Here you'll find 13 crystals that contain scandium. For each, the maximum zone-centre phonon frequency without LO shift, mean nearest-neighbour distance and formation energy were calculated with SevenNet-0+D3(BJ) in SevenNet.

| crystal | structure | max. phonon at Γ, no LO shift (cm⁻¹) | mean nearest-neighbour distance (Å) | formation energy (eV/atom) |
|---|---|---|---|---|
| Sc2Sb2Te3Se3 | Cm | 226.36 | 2.78 | -0.81 |
| Sc2ZnSe2S2 | Cmm2 | 311.92 | 2.42 | -1.31 |
| YScGaN3 | P3m1 | 612.91 | 2.24 | -1.33 |
| YSc6N7 | Immm | 652.29 | 2.23 | -2.06 |
| Ba2ScNbO6 | Fm-3m | 772.16 | 2.21 | -3.20 |
| Sc6GaN7 | Immm | 685.62 | 2.20 | -1.86 |
| Sc6AlN7 | Immm | 711.35 | 2.17 | -1.99 |
| LaScO3 | I4/mcm | 722.27 | 2.15 | -3.62 |
| BaSc2ZrO6 | P4/mmm | 830.00 | 2.15 | -3.02 |
| SrSc2ZrO6 | P4/mmm | 816.31 | 2.14 | -2.99 |
| MgSc2ZrO6 | P4/mmm | 803.36 | 2.14 | -2.62 |
| CaSc2ZrO6 | P4/mmm | 810.20 | 2.13 | -2.92 |
| KScZr2O6 | Amm2 | 787.63 | 2.11 | -3.07 |

The formation energy ranges from -3.62 eV/atom for LaScO3 up to -0.81 eV/atom for Sc2Sb2Te3Se3. On the whole, a higher maximum zone-centre phonon frequency without LO shift goes along with a lower formation energy in this table. Compare SrSc2ZrO6 with LaScO3. Although the maximum zone-centre phonon frequency without LO shift of SrSc2ZrO6 is higher (816.31 cm⁻¹ against 722.27 cm⁻¹), its formation energy is higher, at -2.99 eV/atom against -3.62 eV/atom. Here the formation energy falls steadily as one element moves down its group: MgSc2ZrO6 -2.62 eV/atom, CaSc2ZrO6 -2.92 eV/atom, SrSc2ZrO6 -2.99 eV/atom, BaSc2ZrO6 -3.02 eV/atom.